Distance to the site's neighbours and substitution energy across a set of lanthanum-doped crystals

The table covers 7 lanthanum-doped crystals. For each one it lists the distance to the site's neighbours and substitution energy, as calculated in MACE with MACE-MPA-0.

| crystal | crystal structure | defect | mean distance to neighbours (Å) | substitution energy (eV) |
|---|---|---|---|---|
| ThSbTe | P4/nmm | La-doped, cell of 24 atoms | 3.333 | -0.84 |
| ThCu2Si2 | I4/mmm | La-doped, cell of 25 atoms | 3.197 | -0.11 |
| CaSi2 | R-3m | La-doped, cell of 24 atoms | 3.080 | -0.39 |
| Ba2SrTi3O9 | Amm2 | La-doped, cell of 30 atoms | 2.779 | -1.64 |
| Ba3P | P6_3/mcm | La-doped, cell of 24 atoms | 2.767 | 0.19 |
| BaH2 | Pnma | La-doped, cell of 24 atoms | 2.508 | 0.20 |
| HfO2 | P4_2/nmc | La-doped, +0.5% biaxial strain in the (001) plane, cell of 24 atoms | 2.345 | 2.89 |

The largest distance to the site's neighbours in the table belongs to La-doped ThSbTe, at 3.333 Å, and the smallest to La-doped HfO2, at 2.345 Å. Here distance to the site's neighbours and substitution energy tend to go in opposite directions: where the distance to the site's neighbours is larger, the substitution energy is mostly lower. The tendency does not hold everywhere. Take La-doped ThCu2Si2 and La-doped Ba2SrTi3O9: La-doped ThCu2Si2 has the larger distance to the site's neighbours, 3.197 Å against 2.779 Å, but its substitution energy of -0.11 eV is higher than the -1.64 eV of La-doped Ba2SrTi3O9. If we split the table, the 3 crystals that contain barium average 2.685 Å in distance to the site's neighbours, and the rest average 2.989 Å. La-doped Ba2SrTi3O9 and La-doped Ba3P have nearly the same distance to the site's neighbours, 2.779 Å and 2.767 Å, but clearly different substitution energies: -1.64 eV and 0.19 eV.

All defects here are neutral. Their energies refer to atoms exchanged with the pure elements.